Calculations with PBEsol in VASP 6.6.1 supplied the volume per atom, formation energy and density shown here for 18 crystals of space group Pmm2. Only the formula is needed for the mean atomic mass, so it is not a result of the calculations.

\begin{tabular}{lrrrr}
\hline
crystal & volume per atom (Å³) & mean atomic mass (u) & formation energy (eV/atom) & density (g/cm³) \\
\hline
Pb11Bi & 29.792 & 207 & -0.02 & 11.557 \\
Ta3Nb3C2N4 & 10.844 & 75 & -1.02 & 11.505 \\
Ag7Pd & 16.356 & 108 & -0.02 & 10.933 \\
Zr3Ag3Hg2 & 19.511 & 125 & -0.05 & 10.622 \\
TaNb3Co12 & 11.505 & 73 & -0.24 & 10.526 \\
YZrHf2 & 23.522 & 134 & 0.08 & 9.479 \\
Fe3CoNi7Pd & 10.997 & 62 & -0.05 & 9.359 \\
TiTa2MoSi4 & 15.092 & 77 & -0.39 & 8.501 \\
KLuHf2O6 & 13.525 & 67 & -3.31 & 8.190 \\
TaNb5P6 & 15.566 & 69 & -1.08 & 7.390 \\
Ta2Se5 & 25.500 & 108 & -0.35 & 7.040 \\
Ba2LaInCu2O7 & 14.503 & 59 & -2.07 & 6.759 \\
Ta3SbSe10 & 29.738 & 104 & -0.23 & 5.801 \\
Ti4SiGe3 & 17.141 & 55 & -0.45 & 5.297 \\
Al2In4Sb3As3 & 29.440 & 92 & -0.15 & 5.186 \\
Sc6AlInN8 & 11.046 & 33 & -1.66 & 4.919 \\
Ti3VSi8 & 13.607 & 35 & -0.60 & 4.263 \\
Ti3NbO8 & 17.311 & 30 & -2.97 & 2.914 \\
\hline
\end{tabular}

Crystals with a higher density mostly have a higher mean atomic mass as well, though not without exceptions. Consider Fe3CoNi7Pd and Ta3SbSe10. Although the density of Fe3CoNi7Pd is higher (9.359 g/cm³ against 5.801 g/cm³), its mean atomic mass is lower: 62 u against 104 u.

For Ta3SbSe10, the heavier atoms do not make it the denser crystal. Each atom occupies 29.738 Å³, compared with 10.997 Å³ for Fe3CoNi7Pd, and density is mean atomic mass divided by volume per atom. That settles which of the two is less dense. YZrHf2 and Fe3CoNi7Pd have nearly the same density (9.479 g/cm³ and 9.359 g/cm³) but clearly different mean atomic mass: 134 u against 62 u.